# Band gap, density and lattice parameter a of crystals of space group I-43m

This table lists 9 crystals of space group I-43m with their band gap, density and lattice parameter a. All values were calculated with r2SCAN in the unnamed code.

| crystal | band gap (eV) | density (g/cm³) | a (Å) |
|---|---|---|---|
| Co | 0.000 | 9.0 | 8.572 |
| Fe | 0.000 | 7.7 | 8.888 |
| GaIn3P4 | 0.000 | 5.6 | 6.842 |
| Na3TaSe4 | 1.966 | 4.5 | 7.470 |
| Na3SbSe4 | 1.439 | 4.0 | 7.498 |
| Na3NbSe4 | 1.581 | 3.8 | 7.459 |
| Na3PSe4 | 1.538 | 3.5 | 7.309 |
| Na3SbS4 | 2.432 | 2.9 | 7.178 |
| K3SbS4 | 2.661 | 2.6 | 7.750 |

- The 3 crystals that contain antimony have a mean band gap of 2.177 eV. For the others, the mean is 0.848 eV.
- As a tendency, band gap drops as density grows. Entries with a higher density generally show a smaller band gap.
- Against this tendency, Na3TaSe4 has a higher density than Na3PSe4 (4.5 g/cm³ against 3.5 g/cm³) but a larger band gap (1.966 eV against 1.538 eV).